For 17 crystals of two elements, the degree of spin polarisation near the Fermi level and maximum atomic spin moment were calculated with LDA, using GPAW 26.7.0. The results are collected in the following table. The calculations started from structures that had already been relaxed with PBEsol.

\begin{tabular}{lrr}
\hline
crystal & degree of spin polarisation (\%) & max. spin moment of an atom (μB) \\
\hline
NiAg (P3m1) & 65.8 & 0.531 \\
CoO (rock salt) & 67.6 & 2.198 \\
Fe3N (P-6m2) & 35.1 & 1.774 \\
FeSn2 (I4/mcm) & 31.3 & 1.427 \\
Co3Ag (P-6m2) & 62.2 & 1.596 \\
Fe7Mo (Im-3m) & 7.6 & 2.251 \\
CrGe (P2\_13) & 16.1 & 0.463 \\
FeCo3 (Pmmm) & 25.7 & 2.258 \\
Ni2Pt (P-3m1) & 71.7 & 0.707 \\
Co5Pd (R32) & 64.6 & 1.690 \\
MnCd2 (P4/mmm) & 47.0 & 3.129 \\
ScCo5 (P6/mmm) & 59.8 & 1.339 \\
Fe7Co (Im-3m) & 22.4 & 2.239 \\
Ti3Fe5 (Im-3m) & 43.1 & 2.272 \\
FeCo (Cmmm) & 57.8 & 2.415 \\
CrGe (zinc blende) & 27.6 & 2.079 \\
Mn2Sn (P6\_3/mmc) & 31.6 & 2.574 \\
\hline
\end{tabular}

Among the crystals of the table, Ni2Pt had the highest degree of spin polarisation near the Fermi level, at 71.7 %, and Fe7Mo the lowest, at 7.6 %. Between the degree of spin polarisation near the Fermi level and the maximum atomic spin moment, no clear relation could be made out for these crystals. Although NiAg and Co5Pd hardly differed in degree of spin polarisation near the Fermi level (65.8 % against 64.6 %), they differed clearly in maximum atomic spin moment, which was 0.531 μB for NiAg and 1.690 μB for Co5Pd.